**Computed band gaps of crystals of two elements**

Listed below are 9 crystals of two elements together with their band gaps. These quantities were computed with r2SCAN, and the calculations were run in VASP 6.6.1. Structural relaxation preceded these calculations and was performed with rev-vdW-DF2. The mean atomic mass given in the table is not a result of the calculations. It follows directly from the chemical formula.

| crystal | band gap (eV) | mean atomic mass (u) |
|---|---|---|
| SnSe (I4/mmm) | 0.000 | 98.8 |
| FeI2 (CdI2 type) | 0.000 | 103.2 |
| BSb (P-6m2) | 0.155 | 66.3 |
| BAs (P-6m2) | 0.707 | 42.9 |
| SnC (wurtzite) | 1.098 | 65.4 |
| SnO (Cmc2_1) | 1.615 | 67.4 |
| SiC (P-6m2) | 1.904 | 20.0 |
| BN (P6_3/mmc) | 4.148 | 12.4 |
| ZnCl2 (R-3m) | 4.875 | 45.4 |

As a rule, though with some deviations, the crystals whose mean atomic mass is higher are those whose band gap is smaller. A counterexample is provided by SnO and BAs. With a mean atomic mass of 67.4 u, SnO exceeds the 42.9 u of BAs in this respect, yet its band gap is larger: 1.615 eV, as opposed to 0.707 eV for BAs.